The following table gives calculated values of effective hole mass and lattice parameter b for 11 crystals of space group Pmmm. All calculations used r2SCAN and were run in VASP.

| crystal | hole mass (mₑ) | b (Å) |
|---|---|---|
| SrCaAsCl | 0.20 | 4.4309 |
| Sr4ZrTi3O12 | 1.32 | 5.6090 |
| BaSrZrTiO6 | 1.39 | 5.7352 |
| Cs2CdPbBr3Cl3 | 0.26 | 5.8023 |
| Si3GeO8 | 1.27 | 5.9893 |
| TiSi2SnO8 | 1.79 | 6.3238 |
| HfSiGe2O8 | 1.77 | 6.3647 |
| ZrSiGeSnO8 | 2.18 | 6.4436 |
| HfTi2SiO8 | 2.29 | 6.4642 |
| HfGeSn2O8 | 1.74 | 6.6454 |
| Hf2GeSnO8 | 1.69 | 6.6540 |

In general, the larger the lattice parameter b, the larger the effective hole mass, although the trend is not strict. An exception: Hf2GeSnO8 has a larger lattice parameter b than TiSi2SnO8 (6.6540 Å and 6.3238 Å), but the effective hole mass of Hf2GeSnO8, 1.69 mₑ, is smaller than that of TiSi2SnO8, 1.79 mₑ. The lattice parameter b hardly separates BaSrZrTiO6 (5.7352 Å) from Cs2CdPbBr3Cl3 (5.8023 Å). The effective hole mass does: 1.39 mₑ against 0.26 mₑ. The mean effective hole mass is 1.86 mₑ over the 5 crystals that contain silicon and 1.10 mₑ over the rest.